## Crystals of space group Amm2: maximum zone-centre phonon frequency without LO shift, formation energy and minimum optical phonon frequency

Here we look at 12 crystals of space group Amm2. Their maximum zone-centre phonon frequency without LO shift, formation energy and minimum optical phonon frequency were calculated with PET-OMat-S, using UPET 0.3.1, and are given in the table.

| crystal | max. phonon at Γ, no LO shift (cm⁻¹) | formation energy (eV/atom) | min. optical phonon at Γ (cm⁻¹) |
|---|---|---|---|
| ZrMoH | 1514.9 | -0.0746 | 158.5 |
| Ti3Nb2VN6 | 688.4 | -1.3667 | 150.5 |
| MnFeNi9Pd | 277.7 | -0.0573 | 97.2 |
| Mn3Ni3Ge2 | 281.0 | -0.1419 | 94.7 |
| MnFeNi9Pt | 273.7 | -0.0868 | 87.8 |
| Ca2CdPd | 193.8 | -0.4980 | 74.3 |
| ZrNbAu2 | 173.2 | -0.2520 | 64.8 |
| Zr3Ta3Sb4 | 220.6 | -0.1650 | 63.9 |
| Zr2VIr3Si3 | 409.1 | -0.9271 | 56.8 |
| Mg7ZnTe2Se6 | 306.4 | -1.0731 | 40.1 |
| NbMnC2 | 791.0 | 0.4531 | 32.7 |
| Nb2Co3Mo3 | 268.2 | 0.1770 | -65.5 |

NbMnC2 comes out with the highest formation energy in the table, 0.4531 eV/atom, while Ti3Nb2VN6 has the lowest, -1.3667 eV/atom. For these crystals, the formation energy does not follow the minimum optical phonon frequency in any obvious way. The 4 crystals that contain manganese have a mean formation energy of 0.0418 eV/atom, compared with -0.5224 eV/atom for the others. The phonon table uses negative numbers for imaginary frequencies. Where one of these shows up, the structure is not stable in this form.